# Formation energy and maximum atomic spin moment of crystals that contain calcium

Each of the 7 crystals that contain calcium below appears with its formation energy and maximum atomic spin moment. The values come from calculations with r2SCAN in VASP 6.6.1.

```
crystal            formation energy (eV/atom)  max. spin moment of an atom (μB)
Ca2TiVO6 (P4/mmm)                       −3.22                               1.0
Ca3HfCrO7 (I4mm)                        −3.09                               2.0
Ca2CoWO6 (Fm-3m)                        −2.52                               2.7
Ca2Cr2O5 (P4/mmm)                       −2.62                               2.8
CaCr4CoO8 (F-43m)                       −2.37                               2.9
CaMn2O4 (I4_1/a)                        −2.46                               3.7
CaMn2Se3 (P-3m1)                        −1.34                               4.5
```

Crystals with a higher formation energy tend to have a larger maximum atomic spin moment as well. One exception involves Ca2CoWO6 and Ca2Cr2O5. Although Ca2CoWO6 has the higher formation energy, with −2.52 eV/atom against −2.62 eV/atom, its maximum atomic spin moment of 2.7 μB is smaller than that of Ca2Cr2O5, 2.8 μB. CaMn2Se3 has the highest formation energy in the table, −1.34 eV/atom, and Ca2TiVO6 the lowest, −3.22 eV/atom.